Crystals of space group P6_3/mmc and their densities of states near the Fermi level

I ran LDA calculations in Elk for 9 crystals of space group P6_3/mmc. The table gives their densities of states near the Fermi level. The geometries come from an earlier relaxation with PBE. That is not the method behind the values here. Unlike the other columns, the mean atomic mass is fixed by the formula.

| crystal | DOS within 0.2 eV of the Fermi level (states/eV per atom) | mean atomic mass (u) |
|---|---|---|
| InAu2 | 0.304 | 170 |
| HfC | 0.096 | 95 |
| Ag | 0.280 | 108 |
| La | 1.713 | 139 |
| NbC | 0.479 | 52 |
| InAg2 | 0.264 | 110 |
| NaAgSn | 0.393 | 83 |
| NaCuSn | 0.375 | 68 |
| InCu2 | 0.220 | 81 |

In this set, the density of states near the Fermi level doesn't follow the mean atomic mass in any clear direction. Moving one element down its group, we get InCu2 0.220 states/eV per atom, InAg2 0.264 states/eV per atom, InAu2 0.304 states/eV per atom. The density of states near the Fermi level is higher at each step. La comes out with the highest density of states near the Fermi level, 1.713 states/eV per atom. At the other end is HfC, with 0.096 states/eV per atom.